Calculated ionisation energy, mean nearest-neighbour distance and band gap of films that contain selenium

Below are 10 films that contain selenium with their ionisation energy, mean nearest-neighbour distance and band gap. The values come from PBEsol calculations run in VASP 6.6.1.

| crystal | crystal structure | film | ionisation energy (eV) | mean nearest-neighbour distance (Å) | band gap (eV) |
|---|---|---|---|---|---|
| Bi2Se3(100) | Pnma | 11.7 Å | 5.30 | 2.769 | 0.938 |
| LaBiSe2O(100) | P4/nmm | 4.1 Å | 5.37 | 2.486 | 1.047 |
| Cd2SeS(11-20) | R3m | 4.2 Å | 5.85 | 2.484 | 2.000 |
| NaSbTeSe(11-20) | R3m | 6.3 Å | 4.62 | 2.765 | 0.620 |
| InAgSe2(110) | I-42d | 10.7 Å | 5.62 | 2.564 | 0.931 |
| Zn2TeSe(11-20) | P3m1 | 4.1 Å | 5.79 | 2.419 | 2.731 |
| MgZn3Se2S2(11-20) | P3m1 | 7.8 Å | 5.97 | 2.340 | 2.409 |
| Pb3TeSe2(010) | P2_1/m | 6.6 Å | 4.57 | 2.814 | 0.480 |
| Cd5HgTe3Se3(010) | Cm | 6.7 Å | 5.32 | 2.647 | 1.212 |
| Pb2TeSe(11-20) | R-3m | 9.0 Å | 4.75 | 2.908 | 0.890 |

At one end of the band gap column stands Zn2TeSe(11-20) with 2.731 eV. At the other end stands Pb3TeSe2(010) with 0.480 eV. There is a broad trend in the table. A larger band gap tends to go with a higher ionisation energy, though not in every case. Cd5HgTe3Se3(010) and InAgSe2(110) go against this. Although Cd5HgTe3Se3(010) has the larger band gap of the two (1.212 eV and 0.931 eV), its ionisation energy of 5.32 eV is lower than the 5.62 eV of InAgSe2(110).